## Crystals with the Heusler structure that contain aluminium: maximum zone-centre phonon frequency without LO shift, net spin moment per atom and degree of spin polarisation near the Fermi level

Here we collect 6 crystals with the Heusler structure that contain aluminium. For each one the table gives the maximum zone-centre phonon frequency without LO shift, net spin moment per atom and degree of spin polarisation near the Fermi level, calculated with PBEsol using GPAW.

```
crystal  max. phonon at Γ, no LO shift (cm⁻¹)  net moment per atom (μB)  degree of spin polarisation (%)
MnAlCu2                                 289.6                     0.856                              0.3
Al2CoPt                                 332.0                     0.241                             15.7
TiAl2Ru                                 345.9                     0.104                             54.5
TaMn2Al                                 347.8                     0.498                             93.2
NbMn2Al                                 348.5                     0.499                             93.1
VAlCo2                                  362.9                     0.497                             82.9
```

Among these crystals, VAlCo2 has the highest maximum zone-centre phonon frequency without LO shift (362.9 cm⁻¹) and MnAlCu2 the lowest (289.6 cm⁻¹). On the whole, a higher degree of spin polarisation near the Fermi level goes with a higher maximum zone-centre phonon frequency without LO shift in this table. Expect some exceptions. Not every pair follows this. For TaMn2Al the degree of spin polarisation near the Fermi level is 93.2 % and the maximum zone-centre phonon frequency without LO shift is 347.8 cm⁻¹. For VAlCo2 they are 82.9 % and 362.9 cm⁻¹. So the higher degree of spin polarisation near the Fermi level here comes with the lower maximum zone-centre phonon frequency without LO shift.